The values in the following table, the density and volume per atom of 17 crystals of three elements, were obtained from MACE-MPA-0 calculations in MACE 0.3.16.

| crystal | structure | density (g/cm³) | volume per atom (Å³) |
|---|---|---|---|
| MgCuO2 | P4/mmm | 5.20 | 9.6 |
| MgCu3O4 | P-43m | 4.87 | 11.9 |
| Fe3Ni2Pt | Cmmm | 10.76 | 12.3 |
| KMgF3 | cubic perovskite | 3.01 | 13.3 |
| Ta2Co3Ag | R-3m | 12.84 | 13.9 |
| B2SbP | R3m | 4.79 | 15.1 |
| LaYO3 | Cm | 5.91 | 15.5 |
| MnCoSn2 | P6/mmm | 8.16 | 17.9 |
| In2TeO2 | I4/mmm | 7.19 | 18.0 |
| SrMnSi2 | I4/mmm | 3.97 | 20.8 |
| Ce2CuS4 | I4/mmm | 5.37 | 20.8 |
| TmInAu2 | Heusler | 13.40 | 21.0 |
| FeNi2Te4 | spinel | 7.55 | 21.5 |
| BaTiS3 | P6_3/mmc | 3.96 | 23.6 |
| Ga3Sb2P | Imm2 | 5.08 | 26.3 |
| Cd8Te5Se3 | Pm | 5.38 | 34.2 |
| MgCd2Te3 | P3m1 | 4.85 | 36.1 |

Among these crystals, MgCuO2 has the smallest volume per atom, 9.6 Å³, and MgCd2Te3 the largest, 36.1 Å³. In this table, the volume per atom and the density show no clear relation to each other. The density of a crystal is its mean atomic mass divided by its volume per atom. With the mass in u and the volume in Å³, multiplying this ratio by 1.6605 gives the density in g/cm³. A mean volume per atom of 27.5 Å³ belongs to the 4 crystals that contain tellurium, and one of 17.1 Å³ to all the others.